For 9 crystals that contain chlorine, the formation energy and band gap listed here were obtained from calculations with PBEsol, carried out in VASP 6.6.1. Unlike the other columns, the mean atomic mass requires no calculation, being fixed by the formula.

| crystal | structure | formation energy (eV/atom) | mean atomic mass (u) | band gap (eV) |
|---|---|---|---|---|
| Cs2Mg2I3Cl3 | Pm | -1.74 | 80.15 | 3.72 |
| RbBa2PCl2 | P-6m2 | -1.69 | 77.00 | 1.31 |
| NbCrAs2Cl2 | P2/m | -0.46 | 60.94 | 0.00 |
| RbZnCl3 | P6_3/mmc | -1.52 | 51.44 | 4.09 |
| K4MoPbCl12 | R-3m | -1.38 | 49.16 | 0.00 |
| Ca2BrCl3 | Pm | -2.38 | 44.40 | 4.82 |
| Ca2Si2AsP2Cl3 | Cm | -0.82 | 37.95 | 0.00 |
| Li3AgPCl | R3m | -0.70 | 32.52 | 2.02 |
| Al2Cl3F3 | Fmmm | -2.36 | 27.16 | 2.19 |

In general, a higher formation energy is accompanied by a smaller band gap, though the relation is not strict. Compare RbZnCl3 and Al2Cl3F3: the formation energy is higher for RbZnCl3 (-1.52 eV/atom against -2.36 eV/atom), whereas the band gap of RbZnCl3 is larger (4.09 eV against 2.19 eV). This does not follow the tendency. The values of formation energy lie between -2.38 eV/atom, found for Ca2BrCl3, and -0.46 eV/atom, found for NbCrAs2Cl2. Although the formation energy of Ca2BrCl3 (-2.38 eV/atom) is close to that of Al2Cl3F3 (-2.36 eV/atom), their band gaps differ markedly: 4.82 eV against 2.19 eV.